Computed change in volume per atom, distance to the site's neighbours and substitution energy for indium-doped crystals

For 12 indium-doped crystals, the change in volume per atom, distance to the site's neighbours and substitution energy given here were obtained from r2SCAN calculations carried out with VASP.

| crystal | crystal structure | defect | change in volume (%) | mean distance to neighbours (Å) | substitution energy (eV) |
|---|---|---|---|---|---|
| MgZnO2 | P4/mmm | In-doped, cell of 32 atoms | 4.248 | 2.20 | 4.968 |
| SiGeO4 | Cmmm | In-doped, cell of 24 atoms | 5.489 | 2.06 | 3.408 |
| GeSiC2 | P-4m2 | In-doped, cell of 32 atoms | 2.199 | 2.15 | 2.763 |
| Mg2Cd3Te5 | R3m | In-doped, cell of 30 atoms | 1.618 | 2.97 | 2.053 |
| Mo3Si | Fm-3m | In-doped, cell of 32 atoms | 1.841 | 2.76 | 1.995 |
| RuGe | P2_13 | In-doped, cell of 32 atoms | 1.882 | 2.86 | 1.964 |
| Ti3Ga | P6_3/mmc | In-doped, cell of 24 atoms | 1.900 | 2.89 | 0.821 |
| Si2Sn | I-4m2 | In-doped, cell of 30 atoms | −0.031 | 2.56 | 0.596 |
| Ti3Al | P6_3/mmc | In-doped, cell of 24 atoms | 1.499 | 2.91 | 0.547 |
| MgSnAsP | I2_12_12_1 | In-doped, cell of 32 atoms | 0.062 | 2.60 | 0.510 |
| PtS | P4_2/mmc | In-doped, cell of 32 atoms | 1.924 | 2.58 | 0.240 |
| Li4Mg3Cd | R-3m | In-doped, cell of 32 atoms | −1.128 | 2.88 | −0.951 |

Among the entries, In-doped SiGeO4 has the largest change in volume per atom at 5.489 %, while In-doped Li4Mg3Cd has the smallest, at −1.128 %. The substitution energy and the change in volume per atom tend to rise together: where the substitution energy is higher, the change in volume per atom is mostly larger too.

In-doped Mg2Cd3Te5 and In-doped PtS go against this: In-doped Mg2Cd3Te5 has the higher substitution energy of the two (2.053 eV against 0.240 eV), yet its change in volume per atom is smaller (1.618 % against 1.924 %). Averaged over the 3 entries that contain germanium, the change in volume per atom is 3.190 %, compared with 1.326 % for the rest.

The energies listed are for neutral defects, where atoms are exchanged with the pure elements.